Below are 15 crystals that contain tellurium with their volume per atom and density, as calculated using MACE 0.3.16 with MACE-MPA-0.

| crystal | volume per atom (Å³) | density (g/cm³) |
|---|---|---|
| Sn3Te2Se (C2/m) | 31.01 | 6.160 |
| AgInTe2 (P-4m2) | 35.08 | 5.656 |
| Cd3Ge3Te5S (Pmmm) | 26.86 | 6.312 |
| GaTlTeSe (Ima2) | 30.53 | 6.535 |
| K2SiPbTe4 (C2/m) | 34.05 | 5.022 |
| MgTe (P6_422) | 30.16 | 4.181 |
| GeTe (R3m) | 28.59 | 5.815 |
| Ge2TeSe (Pm) | 26.15 | 5.585 |
| Pb2TeSe (P-4m2) | 44.39 | 5.807 |
| Pt3Pb2TeS (R3m) | 23.59 | 11.658 |
| ZnCu2SiTe4 (I-4) | 27.59 | 5.500 |
| Mg2TeS (R3m) | 28.71 | 3.012 |
| SrPbTe2 (R-3m) | 36.96 | 6.178 |
| GaInTe2 (R-3m) | 28.40 | 6.429 |
| Ba2WTeO8 (I-4) | 17.75 | 5.567 |

The highest density in the table belongs to Pt3Pb2TeS (11.658 g/cm³), the lowest to Mg2TeS (3.012 g/cm³). In this set, knowing the density of a crystal says little about its volume per atom. Dividing the mean atomic mass (in u) by the volume per atom (in Å³) and multiplying by 1.6605 yields the density in g/cm³.